### Calculated band gaps for crystals of space group I4_1/amd that contain oxygen

Below are the band gaps for 8 crystals of space group I4_1/amd that contain oxygen, calculated with r2SCAN as implemented in VASP 6.6.1. These calculations start from structures that had already been relaxed with PBE. Unlike the other columns, the mean atomic mass is simply worked out from the formula.

```json
[
  {"crystal": "TaBiO4", "band gap (eV)": 3.38, "mean atomic mass (u)": 76},
  {"crystal": "BiVO4", "band gap (eV)": 2.94, "mean atomic mass (u)": 54},
  {"crystal": "VPbO4", "band gap (eV)": 0.00, "mean atomic mass (u)": 54},
  {"crystal": "HfTiO4", "band gap (eV)": 1.77, "mean atomic mass (u)": 48},
  {"crystal": "PdO2", "band gap (eV)": 0.00, "mean atomic mass (u)": 46},
  {"crystal": "CeVO4", "band gap (eV)": 0.00, "mean atomic mass (u)": 43},
  {"crystal": "LaVO4", "band gap (eV)": 3.39, "mean atomic mass (u)": 42},
  {"crystal": "TiO2", "band gap (eV)": 2.47, "mean atomic mass (u)": 27}
]
```

In this table the band gap and the mean atomic mass show no clear relation to each other. For TaBiO4 and LaVO4 the band gap is practically the same (3.38 eV and 3.39 eV), whereas the mean atomic mass comes out at 76 u and 42 u respectively.